This brief covers 6 crystals of space group Pmmn that contain silicon. The lattice parameter a, density of states near the Fermi level and formation energy in the table come from my PBE calculations in GPAW. The mean atomic mass is not a calculated result. It follows directly from the formula.

```
crystal,mean atomic mass (u),a (Å),DOS within 0.2 eV of the Fermi level (states/eV per atom),formation energy (eV/atom)
Ti2SiC,34,2.9974,0.40,-0.582
NiSi,43,3.0361,0.29,-0.447
Nb2SiC,56,3.1235,0.60,-0.383
Hf2SiC,99,3.2616,0.27,-0.650
Zr2SiC,56,3.3039,0.28,-0.698
BaLi2Si,45,4.6673,0.12,-0.283
```

Crystals with a larger lattice parameter a mostly have a lower density of states near the Fermi level, though not in every case. I note an exception in Nb2SiC and Ti2SiC. The lattice parameter a is 3.1235 Å for Nb2SiC and 2.9974 Å for Ti2SiC, and the density of states near the Fermi level is 0.60 states/eV per atom and 0.40 states/eV per atom, so the density of states near the Fermi level of Nb2SiC is higher.